# Refractive index, longitudinal speed of sound and elastic constant C11 of crystals that contain beryllium

For 7 crystals that contain beryllium, the refractive index, longitudinal speed of sound and elastic constant C11 were calculated with PBEsol in Quantum ESPRESSO, and the results are collected in the table.

| crystal | structure | long-wavelength refractive index | longitudinal speed of sound (km/s) | C11 (GPa) |
|---|---|---|---|---|
| Zn3BeS4 | P3m1 | 2.4 | 5.9 | 131 |
| Be4SeS3 | P-43m | 2.4 | 7.7 | 152 |
| BeSe | wurtzite | 2.5 | 5.9 | 157 |
| BeS | wurtzite | 2.3 | 8.7 | 191 |
| Be2CdN2 | P-3m1 | 2.7 | 6.9 | 340 |
| BeO | zinc blende | 1.8 | 11.8 | 345 |
| BeO | wurtzite | 1.8 | 11.9 | 438 |

The series BeO (wurtzite) 1.8, BeS 2.3, BeSe 2.5 differs only in one element, taken from successive rows of the same group. The refractive index rises with each step. The longitudinal speed of sound and the refractive index broadly move in opposite directions: where the longitudinal speed of sound is higher, the refractive index is mostly lower. The trend does not hold everywhere. Compared with Zn3BeS4, Be2CdN2 has a higher longitudinal speed of sound (6.9 km/s against 5.9 km/s), but its refractive index is higher (2.7 against 2.4).